The ionisation energy and minimum direct gap of films that contain tin

The table below collects the ionisation energy and minimum direct gap of 10 films that contain tin, all of which were calculated with HSE03 in VASP. Before these calculations were carried out, the crystal structures had been relaxed with a different method, PBEsol.

```
crystal          crystal structure                              film  ionisation energy (eV)  minimum direct gap (eV)
SnSe(110)                rock salt                            12.6 Å                   4.540                     0.63
Cs2SnI6(111)                 Fm-3m                            20.0 Å                   6.128                     0.77
GeSnTeSe(11-20)                R3m                             6.3 Å                   4.652                     0.78
Sn2SeS(110)                      –             8 Å, S at the surface                   4.703                     1.10
Si3SnF(100)                      –  13 Å, H-capped, F at the surface                   7.036                     1.19
Si3SnH(100)                      –  13 Å, H-capped, H at the surface                   4.942                     1.33
TiSnS4(110)                   Imma                            10.0 Å                   6.641                     1.49
Si3Ge2Sn(11-20)               P3m1                   4.0 Å, H-capped                   5.318                     2.58
SnSiO4(100)                P-42_1m                             8.9 Å                   8.781                     3.44
TiSnO4(100)                  I-4m2                             5.8 Å                   7.302                     3.61
```

There is a general tendency for the minimum direct gap to increase along with the ionisation energy: a higher ionisation energy usually goes together with a larger minimum direct gap. The comparison between Si3SnF(100) and Si3Ge2Sn(11-20) does not fit this picture. The ionisation energy of Si3SnF(100) is 7.036 eV, higher than the 5.318 eV of Si3Ge2Sn(11-20), but the minimum direct gap of Si3SnF(100) is smaller, at 1.19 eV compared with 2.58 eV.